### Data for crystals of three elements: density of states at the Fermi level and volume per atom

Listed below are the density of states at the Fermi level and volume per atom of 13 crystals of three elements. All values were obtained from calculations with PBE in GPAW.

| crystal | DOS at the Fermi level (states/eV per atom) | volume per atom (Å³) |
|---|---|---|
| Fe2CoPd (P4/mmm) | 1.00 | 12.771 |
| CaCoO2 (P4/mmm) | 0.76 | 11.791 |
| Ni4Te3Se (P-6m2) | 0.53 | 17.737 |
| CaInAs (P-62m) | 0.52 | 26.035 |
| Sc3AlN (Pm-3m) | 0.50 | 17.174 |
| Cd2BiBr (P-6m2) | 0.49 | 30.536 |
| TiAlW (P-6m2) | 0.46 | 16.008 |
| WMoO5 (I4mm) | 0.41 | 17.866 |
| Li2GaPd (F-43m) | 0.37 | 14.275 |
| VWN2 (P3m1) | 0.36 | 9.526 |
| Zn3Al2Pd3 (Pmm2) | 0.30 | 14.737 |
| SiGe2Pb (P3m1) | 0.23 | 27.055 |
| ZnInH3 (cubic perovskite) | 0.15 | 11.520 |

Within this table, the volume per atom gives no clear indication of the density of states at the Fermi level. Fe2CoPd is found to have the highest density of states at the Fermi level in the table (1.00 states/eV per atom), while ZnInH3 has the lowest (0.15 states/eV per atom).